## Calculated minimum direct gaps for a set of crystals that contain indium

I calculated the minimum direct gaps of 18 crystals that contain indium with r2SCAN0 in VASP. The results are in the table. The crystal structures had been relaxed with PBEsol before these calculations. The mean atomic mass column comes from the formula, not from the calculations.

```
crystal     structure  minimum direct gap (eV)  mean atomic mass (u)
ScInN2           R-3m                    4.839                  46.9
Y2InN3          P-3m1                    4.093                  55.8
Y2ScInO6           R3                    6.777                  43.4
AlIn4BN6         P3m1                    2.029                  48.4
AlGaIn2O6          R3                    5.198                  42.2
Sc2InN3         P-3m1                    4.397                  41.1
InAlN2           P3m1                    3.072                  42.5
InAlSb2          P3m1                    2.097                  96.3
GaIn3Cu4O8       P2/m                    2.894                  49.8
AlIn4BAs6        P3m1                    0.576                  78.9
YScInN3          Imm2                    3.760                  48.5
Y2ScInN4         P4mm                    2.459                  49.2
ScInN2         P4/mmm                    3.176                  46.9
GaInAs2         P-4m2                    1.588                  83.6
GaIn3N4         P-43m                    1.927                  58.8
ScGa2InO6        P3m1                    4.770                  39.5
AlIn4BP6         P3m1                    0.972                  56.9
ScInO3       P6_3/mmc                    5.098                  41.6
```

In most cases, the crystal with the higher mean atomic mass has the smaller minimum direct gap. Not every pair follows the tendency. Y2InN3 has a higher mean atomic mass than AlIn4BN6 (55.8 u against 48.4 u), yet its minimum direct gap of 4.093 eV is larger than the 2.029 eV of AlIn4BN6. The minimum direct gap is largest for Y2ScInO6 (6.777 eV) and smallest for AlIn4BAs6 (0.576 eV).